**Formation energy, density and volume per atom across a set of crystals of space group P6_222**

The table lists 20 crystals of space group P6_222 together with their formation energy, density and volume per atom, as calculated with MACE-MPA-0 in MACE 0.3.16. The mean atomic mass is not a calculated result. It follows directly from the formula.

```
crystal  formation energy (eV/atom)  density (g/cm³)  volume per atom (Å³)  mean atomic mass (u)
MoC2                          1.235            7.394                 8.981                    40
CrSi2                        -0.316            5.033                11.896                    36
WSi2                         -0.294            9.913                13.401                    80
MoSi2                        -0.480            6.250                13.472                    51
SiO2                         -2.969            2.378                13.984                    20
VGe2                         -0.163            7.418                14.639                    65
CaSO4                        -2.377            2.459                15.323                    23
MoGe2                        -0.127            8.658                15.422                    80
TaGe2                        -0.232           11.148                16.197                   109
NbGe2                        -0.367            8.080                16.316                    79
Mg2Co                         0.035            3.468                17.166                    36
LaAl2C                       -0.023            4.933                17.241                    51
Mg2Ni                        -0.171            3.430                17.318                    36
Mg2Cu                        -0.108            3.398                18.269                    37
LaAl2B                       -0.205            4.510                18.747                    51
CaTeO4                       -1.829            3.373                19.011                    39
MoSn2                         0.225            9.396                19.640                   111
VSn2                          0.196            8.007                19.935                    96
LaAl2P                       -0.444            4.270                21.762                    56
SnO2                         -1.437            3.634                22.957                    50
```

The volume per atom is largest for SnO2 and smallest for MoC2, with values of 22.957 Å³ and 8.981 Å³. As far as this table goes, the mean atomic mass and the volume per atom look unrelated. Averaged over the 3 crystals that contain tin, the volume per atom is 20.844 Å³. The other crystals average 15.832 Å³. The series VGe2 14.639 Å³, NbGe2 16.316 Å³, TaGe2 16.197 Å³ changes one element down a group, but the volume per atom goes up at some steps and down at others.